This log entry collects the densities of states near the Fermi level of 10 crystals that contain lanthanum, calculated at the RPBE level in VASP 6.6.1. For the structures, a prior PBEsol relaxation was used. Unlike the other columns, the mean atomic mass was not obtained from the calculations. It follows from the formula.

\begin{tabular}{lrr}
\hline
crystal & mean atomic mass (u) & DOS within 0.2 eV of the Fermi level (states/eV per atom) \\
\hline
La2FeSnS6 (Fm-3m) & 64.5 & 0.63 \\
LiLaZn4Ge4 (P4mm) & 69.8 & 0.19 \\
La2VAlO6 (P4/mmm) & 45.2 & 0.22 \\
La2VFeS6 (Fm-3m) & 57.7 & 0.89 \\
La2AlRuO6 (P4/mmm) & 50.2 & 0.28 \\
LaNiCu4 (Cmmm) & 75.3 & 0.54 \\
La2AlFeO6 (P4/mmm) & 45.7 & 0.26 \\
LaFeNi4 (P-6m2) & 71.6 & 0.97 \\
Ca3La3CdPb (R-3m) & 107.1 & 1.09 \\
LaAu (CsCl type) & 167.9 & 0.93 \\
\hline
\end{tabular}

Looking down the density of states near the Fermi level column, the values run from 0.19 states/eV per atom for LiLaZn4Ge4 to 1.09 states/eV per atom for Ca3La3CdPb. On the whole, density of states near the Fermi level and mean atomic mass rise together. Where the density of states near the Fermi level is higher, the mean atomic mass is mostly higher too. Compared with LiLaZn4Ge4, La2AlRuO6 has a higher density of states near the Fermi level, 0.28 states/eV per atom against 0.19 states/eV per atom, and nevertheless a lower mean atomic mass, 50.2 u against 69.8 u. Also off the trend are La2VFeS6 and LaNiCu4. The density of states near the Fermi level of La2VFeS6 is higher (0.89 states/eV per atom against 0.54 states/eV per atom), while its mean atomic mass is lower than that of LaNiCu4 (57.7 u against 75.3 u). Those that contain oxygen, 3 in number, average a density of states near the Fermi level of 0.25 states/eV per atom. For the other crystals the mean is 0.75 states/eV per atom.